Computed values for crystals of space group P4mm: maximum zone-centre phonon frequency without LO shift and volume per atom

With PET-OMat-S in UPET, the maximum zone-centre phonon frequency without LO shift and volume per atom were calculated for 9 crystals of space group P4mm. The results are listed in the table. The mean atomic mass is not a result of the calculations. It follows from the formula.

```json
[
  {"crystal": "YbWSnO6", "max. phonon at Γ, no LO shift (cm⁻¹)": 843.5, "volume per atom (Å³)": 14.005, "mean atomic mass (u)": 64},
  {"crystal": "ScAl2GaN4", "max. phonon at Γ, no LO shift (cm⁻¹)": 728.8, "volume per atom (Å³)": 9.664, "mean atomic mass (u)": 28},
  {"crystal": "KVSO2", "max. phonon at Γ, no LO shift (cm⁻¹)": 511.3, "volume per atom (Å³)": 17.502, "mean atomic mass (u)": 31},
  {"crystal": "Co3PtSi4", "max. phonon at Γ, no LO shift (cm⁻¹)": 395.6, "volume per atom (Å³)": 12.254, "mean atomic mass (u)": 61},
  {"crystal": "Mn2Al2GaPb", "max. phonon at Γ, no LO shift (cm⁻¹)": 314.0, "volume per atom (Å³)": 16.991, "mean atomic mass (u)": 73},
  {"crystal": "AlCoCuRu", "max. phonon at Γ, no LO shift (cm⁻¹)": 306.0, "volume per atom (Å³)": 12.420, "mean atomic mass (u)": 63},
  {"crystal": "MnCo2Pt", "max. phonon at Γ, no LO shift (cm⁻¹)": 271.4, "volume per atom (Å³)": 12.654, "mean atomic mass (u)": 92},
  {"crystal": "Mn3Rh3Sn2", "max. phonon at Γ, no LO shift (cm⁻¹)": 228.8, "volume per atom (Å³)": 15.503, "mean atomic mass (u)": 89},
  {"crystal": "ZrMnInAu", "max. phonon at Γ, no LO shift (cm⁻¹)": 181.1, "volume per atom (Å³)": 19.317, "mean atomic mass (u)": 114}
]
```

At the top of the range in maximum zone-centre phonon frequency without LO shift stands YbWSnO6, with 843.5 cm⁻¹. At the bottom stands ZrMnInAu, with 181.1 cm⁻¹. The mean atomic mass and the maximum zone-centre phonon frequency without LO shift tend to move in opposite directions. A higher mean atomic mass is mostly found with a lower maximum zone-centre phonon frequency without LO shift. Against this tendency, the maximum zone-centre phonon frequency without LO shift of YbWSnO6 (843.5 cm⁻¹) is higher than that of KVSO2 (511.3 cm⁻¹), although YbWSnO6 has a higher mean atomic mass (64 u against 31 u).